This entry collects calculated values of the distance to the site's neighbours and maximum gap near the Fermi level for 19 point defects in crystals that contain oxygen. All calculations were carried out in the unnamed plane-wave code at the PBEsol level.

| crystal | crystal structure | defect | mean distance to neighbours (Å) | max. gap near the Fermi level (eV) |
|---|---|---|---|---|
| ZrSiO4 | C2 | 16.7% Ga | 1.856 | 3.075 |
| ZnCdSn2O6 | R3 | Ge-doped, cell of 40 atoms | 1.936 | 1.299 |
| AlGa3O6 | R3 | 4.76% Ge | 1.956 | 3.113 |
| ZnSiO3 | R-3 | 12.5% Sn | 2.036 | 3.326 |
| In2CdO4 | spinel | 12.5% Ga | 2.036 | 0.980 |
| AlGaO3 | R32 | 4.17% F | 2.091 | 3.584 |
| MgZnO2 | R-3m | N-doped, −1.5% biaxial strain in the (0001) plane, cell of 52 atoms | 2.098 | 2.284 |
| HfO2 | Pca2_1 | Nb-doped, cell of 24 atoms | 2.115 | 3.213 |
| GaCuW2O8 | P2 | F-doped, cell of 24 atoms | 2.130 | 0.460 |
| TaNO | C2/m | Bi-doped, cell of 48 atoms | 2.194 | 1.311 |
| MgO | rock salt | 3.7% Nb | 2.211 | 3.988 |
| Mg2SiO4 | P-3m1 | 25% Na | 2.273 | 4.711 |
| MgTa2O6 | P4_2/mnm | S-doped, cell of 36 atoms | 2.326 | 2.011 |
| ZrO2 | P2_1/c | Ge-doped, cell of 24 atoms | 2.347 | 1.736 |
| Ca2Nb2O7 | Fd-3m | Na-doped, cell of 44 atoms | 2.361 | 2.084 |
| AlBiO3 | R3c | Cd-doped, cell of 40 atoms | 2.401 | 3.069 |
| CdSnO3 | Pnma | 4.17% Se | 2.461 | 0.245 |
| SrSiO3 | cubic perovskite | Na-doped, cell of 40 atoms | 2.573 | 3.111 |
| BaTiO3 | Amm2 | Y-doped, cell of 40 atoms | 2.734 | 2.101 |

The distance to the site's neighbours does not appear to follow the maximum gap near the Fermi level in any systematic way for the crystals listed here. For ZrSiO4 with 16.7% Ga and Na-doped SrSiO3 the maximum gap near the Fermi level is nearly identical (3.075 eV and 3.111 eV), while the distance to the site's neighbours differs noticeably (1.856 Å and 2.573 Å).